# Defect formation energy and outward shift of the neighbours: results for point defects in crystals that contain arsenic

For 19 point defects in crystals that contain arsenic, defect formation energy and outward shift of the neighbours were calculated with PBEsol using GPAW 26.7.0. The results are listed below.

```
crystal        crystal structure                                                defect  defect formation energy (eV)  mean outward shift of neighbours (Å)
AlGaSbAs                     R3m                          Al vacancy, cell of 27 atoms                         2.183                                 −0.40
Al4GaAs5                    Imm2           As vacancy (next to 4 Al), cell of 29 atoms                         3.850                                 −0.30
Al2Ga3In2As7                  Cm  As vacancy (next to 3 Al and 1 In), cell of 27 atoms                         3.200                                 −0.25
Al2AsP                       R3m   Al vacancy (next to 3 As and 1 P), cell of 27 atoms                         4.196                                 −0.24
Al5GaAs6                    Pmm2            Al vacancy (site 2 of 3), cell of 23 atoms                         3.841                                 −0.22
Ga4SbAs3                   P-43m                   Ga-on-Sb antisite, cell of 32 atoms                         1.499                                 −0.13
GaInAs2                     P3m1                   Ga-on-In antisite, cell of 36 atoms                        −0.264                                 −0.12
Sr2AgPtAs2                 P-6m2                   Pt-on-Ag antisite, cell of 24 atoms                        −0.582                                 −0.06
B12BiSb2As3P6                 Pm             B vacancy (site 4 of 9), cell of 23 atoms                         1.177                                 −0.03
AlIn5As6                    P3m1     As-on-In antisite (site 5 of 5), cell of 36 atoms                         1.613                                 −0.02
GaAs                    wurtzite                   Ga-on-As antisite, cell of 36 atoms                         2.516                                 −0.01
SbAsTe2S                       –                    S vacancy, sheet, cell of 34 atoms                         1.162                                  0.00
LiAsSe2                     C2/m                          Li vacancy, cell of 31 atoms                         2.918                                  0.01
AlAs                        Pa-3                   As-on-Al antisite, cell of 32 atoms                         1.957                                  0.03
NbMoAs2                    P-3m1            As vacancy (site 2 of 2), cell of 31 atoms                         3.380                                  0.03
Li6SbAs                     R-3m                          Sb vacancy, cell of 31 atoms                         3.546                                  0.04
Al5As4P                      R3m     As-on-Al antisite (site 2 of 5), cell of 40 atoms                         2.233                                  0.11
InB2AsP2                   I-4m2                           P vacancy, cell of 29 atoms                         1.216                                  0.28
B2AsP                      P-4m2                    As-on-B antisite, cell of 32 atoms                         3.899                                  0.33
```

At the top of the outward shift of the neighbours range is the As-on-B antisite in B2AsP with 0.33 Å. At the bottom is the Al vacancy in AlGaSbAs with −0.40 Å. In this table, defect formation energy and outward shift of the neighbours show no clear relation.

A similar defect formation energy does not mean a similar outward shift of the neighbours: the As vacancy in Al4GaAs5 and the As-on-B antisite in B2AsP have 3.850 eV and 3.899 eV, but −0.30 Å and 0.33 Å. Averaged over the 3 crystals that contain boron, outward shift of the neighbours is 0.19 Å. Over the other crystals it is −0.10 Å. All defects are neutral, and the energies refer to exchange of atoms with the pure elements.